**Table of formation energy and volume per atom for crystals that contain zinc**

The table lists formation energy and volume per atom for 18 crystals that contain zinc, calculated with r2SCAN+D3(BJ) in the unnamed code. The mean atomic mass is not a calculated result but follows from the formula.

```
crystal,formation energy (eV/atom),mean atomic mass (u),volume per atom (Å³)
Zn3GaInO6 (R3m),-1.810,43.3,11.64
Zn3CdS2O2 (Amm2),-1.182,50.6,16.99
Zn2AlAgS4 (I-42m),-0.984,49.2,20.06
Zn2GaCuS4 (I-42m),-0.897,49.0,18.78
ZnCu2SiS4 (Pmn2_1),-0.733,43.6,17.61
MgZn2Te3 (Imm2),-0.686,89.6,29.72
ZnSiN2 (P3m1),-0.672,30.4,10.33
Zn4Te2SeS (P3m1),-0.672,78.5,24.36
Zn4Hg4SeS7 (P3m1),-0.588,85.5,22.69
Zn6P3BrCl2 (P31m),-0.549,53.0,22.42
Zn5CdTe5Se (P3m1),-0.543,96.4,28.11
NaScZn4N4 (P2/m),-0.495,38.5,11.16
ZnSiSe3 (R-3),-0.450,66.1,21.29
ZnGeSe3 (R-3),-0.324,75.0,22.41
ZnSnAsP (Cc),-0.255,72.5,23.52
ZnHg4Te4Se (R3m),-0.238,145.7,32.28
Zn2GeSnAs4 (I-4),-0.226,77.7,23.52
Zn2Al7 (P-31m),0.027,35.5,15.40
```

On the whole, the volume per atom is larger for crystals whose mean atomic mass is higher. Not every pair fits. Although the mean atomic mass of Zn3CdS2O2 is higher than that of Zn2GaCuS4 (50.6 u, 49.0 u), its volume per atom, 16.99 Å³, is smaller than the 18.78 Å³ of Zn2GaCuS4. Crystals that contain tellurium (4 in the table) average 28.62 Å³ in volume per atom, while the others average 18.42 Å³. Whether each of these crystals can actually be made is not settled by such calculations, and some are purely hypothetical.